Calculations with r2SCAN, carried out in the unnamed plane-wave code, provided the basal-plane product of resistivity and mean free path, mean nearest-neighbour distance and c-axis Drude plasma energy of the 10 crystals of space group I4_1/amd given in the table.

| crystal | basal-plane product of resistivity and mean free path (×10⁻¹⁶ Ω m²) | mean nearest-neighbour distance (Å) | c-axis Drude plasma energy (eV) |
|---|---|---|---|
| Sn | 8.233 | 3.0437 | 8.5 |
| NbAl | 17.996 | 2.7791 | 5.6 |
| LaGa2 | 16.599 | 2.7674 | 3.8 |
| PtRh | 3.734 | 2.7356 | 7.1 |
| TiAl | 26.084 | 2.7167 | 3.1 |
| SrSi2 | 21.985 | 2.6122 | 2.8 |
| AlPt | 12.310 | 2.6120 | 4.7 |
| Sc2N | 19.791 | 2.2335 | 2.8 |
| NbB2 | 6.135 | 1.9962 | 8.0 |
| MoB2 | 5.461 | 1.9765 | 5.4 |

In general, a larger basal-plane product of resistivity and mean free path is accompanied by a lower c-axis Drude plasma energy. An exception to this trend is Sn: its basal-plane product of resistivity and mean free path is larger than that of PtRh (8.233 ×10⁻¹⁶ Ω m² vs 3.734 ×10⁻¹⁶ Ω m²), yet its c-axis Drude plasma energy is higher (8.5 eV vs 7.1 eV).